For 9 films with (100) faces, we calculated band gap and electron affinity with rSCAN, using VASP. The results are given in the following table. The geometries were taken from an earlier relaxation with PBE.

| crystal | crystal structure | film | band gap (eV) | electron affinity (eV) |
|---|---|---|---|---|
| Al3SbAs2(100) | I-4m2 | 6.3 Å | 0.15 | 5.077 |
| Si2SnC3(100) | Imm2 | 9.7 Å | 0.50 | 4.847 |
| Al2InAs2P(100) | Imm2 | 6.1 Å | 0.68 | 4.909 |
| MgHg2Te2Se(100) | I-4m2 | 9.2 Å | 1.10 | 4.514 |
| Al2Ga3As5(100) | Imm2 | 8.1 Å | 1.41 | 4.038 |
| Al3Ga2As5(100) | I-4m2 | 8.1 Å | 1.42 | 4.119 |
| Zr2Ti2SeO7(100) | – | 8 Å, Se at the surface | 2.77 | 4.601 |
| HfTiO4(100) | I-4m2 | 7.8 Å | 3.31 | 3.934 |
| ZrO2(100) | I4_1/amd | 10.1 Å | 4.17 | 2.679 |

At the upper end of the band gap column stands ZrO2(100) with 4.17 eV. At the lower end stands Al3SbAs2(100) with 0.15 eV. When the crystals are compared pairwise, the one with the larger band gap mostly has the smaller electron affinity. Against this trend, Zr2Ti2SeO7(100) has a larger band gap than Al2Ga3As5(100) (2.77 eV versus 1.41 eV), and still the electron affinity of Zr2Ti2SeO7(100) is larger: 4.601 eV against 4.038 eV. If the table is split into the 3 crystals that contain oxygen and the remainder, the mean band gap is 3.42 eV in the first group and 0.88 eV in the second.